# Overview of net spin moment per atom, formation energy and volume per atom in crystals that contain chromium

Values of net spin moment per atom, formation energy and volume per atom were calculated for 7 crystals that contain chromium using r2SCAN+rVV10 in the unnamed plane-wave code and are tabulated here.

| crystal | net moment per atom (μB) | formation energy (eV/atom) | volume per atom (Å³) |
|---|---|---|---|
| VCrB4 (Pmma) | 0.4 | -0.57 | 7.8 |
| TaCrO4 (I4_1md) | 0.5 | -2.88 | 10.8 |
| Cr2AlN (P6_3/mmc) | 1.1 | -0.42 | 11.5 |
| VCrP2Se8 (C2) | 0.4 | -0.44 | 23.7 |
| Rb3Cr2Cl9 (P6_3/mmc) | 0.4 | -1.97 | 25.8 |
| CrTe2 (CdI2 type) | 0.9 | -0.36 | 26.0 |
| CrSiTe3 (R-3) | 0.6 | -0.33 | 27.9 |

CrSiTe3 shows the largest volume per atom in the table (27.9 Å³). The smallest volume per atom belongs to VCrB4 (7.8 Å³). In general, a larger volume per atom goes with a higher formation energy in this table.

The tendency does not hold for Rb3Cr2Cl9 and Cr2AlN. Although Rb3Cr2Cl9 has a larger volume per atom (25.8 Å³ against 11.5 Å³), its formation energy is lower (-1.97 eV/atom against -0.42 eV/atom). The volume per atom is almost equal for Rb3Cr2Cl9 and CrTe2, at 25.8 Å³ and 26.0 Å³. Their formation energy differs clearly, with -1.97 eV/atom against -0.36 eV/atom.